## Crystals that contain lead compared by Fermi velocity, density of states near the Fermi level and volume per atom

Collected below are 6 crystals that contain lead and their Fermi velocity, density of states near the Fermi level and volume per atom, each value the result of a PBEsol calculation in CP2K.

```
crystal,mean Fermi velocity (×10⁵ m/s),DOS within 0.2 eV of the Fermi level (states/eV per atom),volume per atom (Å³)
LuPd2Pb (Heusler),6.27,0.46,19.257
TaPbSe2 (P-6m2),5.24,0.42,24.180
GePb2C (R3m),5.67,0.26,25.627
BaPbNCl (Pmm2),4.09,0.28,27.679
HgPbTeSe (P4/mmm),6.58,0.29,29.293
Ge2SnPb (Pmm2),5.58,0.21,31.479
```

By and large, the larger the volume per atom, the lower the density of states near the Fermi level. HgPbTeSe and GePb2C go against this tendency. HgPbTeSe has the larger volume per atom (29.293 Å³ against 25.627 Å³), yet its density of states near the Fermi level is higher than that of GePb2C: 0.29 states/eV per atom compared with 0.26 states/eV per atom. Looking at volume per atom alone, Ge2SnPb leads with 31.479 Å³, and LuPd2Pb trails with 19.257 Å³.